Crystals of space group Imm2: formation energy, density and volume per atom

For 9 crystals of space group Imm2, the formation energy, density and volume per atom below were calculated with SevenNet-l3i5 in SevenNet 0.13.0.

```
crystal       formation energy (eV/atom)  density (g/cm³)  volume per atom (Å³)
Mg2Hg3S5                          −0.630             5.28                25.492
Mg2Hg3Se5                         −0.598             5.90                29.429
CaHfAl2O6                         −3.106             6.04                10.139
CdHg4Te5                          −0.233             7.00                36.843
Mg2Hg3Te5                         −0.446             5.92                36.131
Zn3Cd2O5                          −1.245             5.90                14.094
HfIn2Cu2SnO8                      −1.532             7.01                13.239
Mg2Hg3O5                          −1.119             7.63                15.886
Cd6SiGeO2                         −0.166             7.00                19.149
```

Crystals with a higher formation energy mostly have a larger volume per atom. Cd6SiGeO2 and Mg2Hg3Se5 go against it. Although the formation energy of Cd6SiGeO2 (−0.166 eV/atom) is higher than that of Mg2Hg3Se5 (−0.598 eV/atom), its volume per atom (19.149 Å³) is smaller than the 29.429 Å³ of Mg2Hg3Se5. At 36.843 Å³, the volume per atom of CdHg4Te5 is the largest. At 10.139 Å³, that of CaHfAl2O6 is the smallest. The mean volume per atom is 14.501 Å³ among the 5 crystals that contain oxygen and 31.974 Å³ among the rest.